For 16 crystals that contain platinum, Young's modulus, elastic constant C12 and elastic constant C13 were computed at the EAM level using LAMMPS 22 Jul 2025 and are summarized in the table.

| crystal | structure | Young's modulus (GPa) | C12 (GPa) | C13 (GPa) |
|---|---|---|---|---|
| FePt9 | P-6m2 | 168.57 | 247.85 | 193.8 |
| Fe3Co2Pt7 | P-4m2 | 186.72 | 215.54 | 213.9 |
| CoPt | NiAs type | 181.17 | 208.90 | 170.8 |
| Fe5Co6NiPt2 | P4mm | 191.88 | 193.75 | 184.4 |
| FeNiPt2 | P3m1 | 147.97 | 191.82 | 141.8 |
| Co3NiPt | P3m1 | 91.05 | 190.84 | 120.9 |
| NiCu2Pt | P4/mmm | 159.50 | 172.01 | 154.8 |
| Fe4CoNiPt2 | R3m | 201.14 | 171.07 | 140.7 |
| Fe2PdPt | P3m1 | 137.24 | 170.77 | 105.9 |
| Fe2NiPt | P4/mmm | 116.20 | 168.54 | 161.1 |
| Fe3Ni3Pt2 | P4mm | 134.63 | 163.69 | 174.5 |
| Fe3Co10Pt | P3m1 | 142.18 | 159.42 | 113.7 |
| Al2Co5Pt | R-3m | 146.60 | 146.99 | 120.8 |
| CoCuPt | P3m1 | 136.71 | 144.31 | 112.2 |
| Cu2AgPt | I4/mmm | 121.79 | 110.96 | 131.0 |
| AlCu3Pt | R3m | 83.32 | 90.95 | 64.7 |

In most cases the elastic constant C12 is higher where the Young's modulus is higher. Al2Co5Pt deviates from this trend: its Young's modulus (146.60 GPa) exceeds that of Co3NiPt (91.05 GPa), yet its elastic constant C12 (146.99 GPa) is lower than that of Co3NiPt (190.84 GPa). The Young's modulus of Fe4CoNiPt2, 201.14 GPa, is the maximum of the set. The minimum, 83.32 GPa, belongs to AlCu3Pt.